## The volume per atom and density of crystals of space group I4/mmm from calculation

The table lists the calculated volume per atom and density of 8 crystals of space group I4/mmm, obtained with LDA in VASP 6.6.1. The mean atomic mass is not computed but derived from the chemical formula.

| crystal | mean atomic mass (u) | volume per atom (Å³) | density (g/cm³) |
|---|---|---|---|
| Pd | 106.4 | 14.17 | 12.5 |
| Ba2IrO4 | 75.8 | 14.82 | 8.5 |
| CaC2 | 21.4 | 14.82 | 2.4 |
| SrC2 | 37.2 | 17.80 | 3.5 |
| SrCu2As2 | 72.9 | 17.93 | 6.8 |
| BaZn2As2 | 83.6 | 21.67 | 6.4 |
| BaC2 | 53.8 | 21.75 | 4.1 |
| LaPd2 | 117.2 | 21.81 | 8.9 |

The crystals with a higher density mostly also have a higher mean atomic mass. Against this tendency, Pd has a higher density than LaPd2 (12.5 g/cm³ and 8.9 g/cm³) and still a lower mean atomic mass (106.4 u and 117.2 u). Although the atoms of LaPd2 are heavier than those of Pd, they occupy more room (21.81 Å³ against 14.17 Å³ per atom), which makes LaPd2 the less dense of the two. In the table, the highest density belongs to Pd (12.5 g/cm³) and the lowest density to CaC2 (2.4 g/cm³).